Calculated values of the change in volume per atom, distance to the site's neighbours and density of states near the Fermi level are reported for 10 point defects in crystals that contain cadmium. All calculations were performed with Quantum ESPRESSO at the PBEsol level.

| crystal | crystal structure | defect | change in volume (%) | mean distance to neighbours (Å) | DOS within 0.4 eV of the Fermi level (states/eV per atom) |
|---|---|---|---|---|---|
| SrCd | CsCl type | Ca-doped, cell of 32 atoms | -0.8 | 3.36 | 0.71 |
| Na2CdPb | F-43m | Ga-doped, cell of 32 atoms | -0.1 | 3.16 | 0.26 |
| In3Cd5 | P3m1 | 20% Mg | 0.4 | 3.11 | 0.40 |
| Cd3Au | Cu3Au type | Ga-doped, cell of 32 atoms | 1.1 | 3.03 | 0.28 |
| Cd | hcp | 6.25% Al | -1.7 | 2.93 | 0.28 |
| CdSnP2 | R3m | 25% Te | 10.9 | 2.81 | 0.27 |
| CdSnSb2 | R3m | In-doped, cell of 28 atoms | 0.6 | 2.80 | 0.22 |
| Cd2Rh | P4/mmm | 12.5% Pd, −0.8% biaxial strain in the (001) plane | 0.1 | 2.78 | 0.35 |
| CdCoO2 | R-3m | 25% Ga | -2.3 | 2.07 | 0.68 |
| CdCuO2 | P3m1 | 12.5% Fe | 0.7 | 1.90 | 0.54 |

No clear relation between distance to the site's neighbours and change in volume per atom is apparent in this set. With 3.36 Å, the distance to the site's neighbours of Ca-doped SrCd is the largest in the set. The smallest distance to the site's neighbours, 1.90 Å, is calculated for CdCuO2 with 12.5% Fe. A close match in distance to the site's neighbours between CdSnP2 with 25% Te (2.81 Å) and In-doped CdSnSb2 (2.80 Å) is not reflected in the change in volume per atom, which amounts to 10.9 % and 0.6 %, respectively.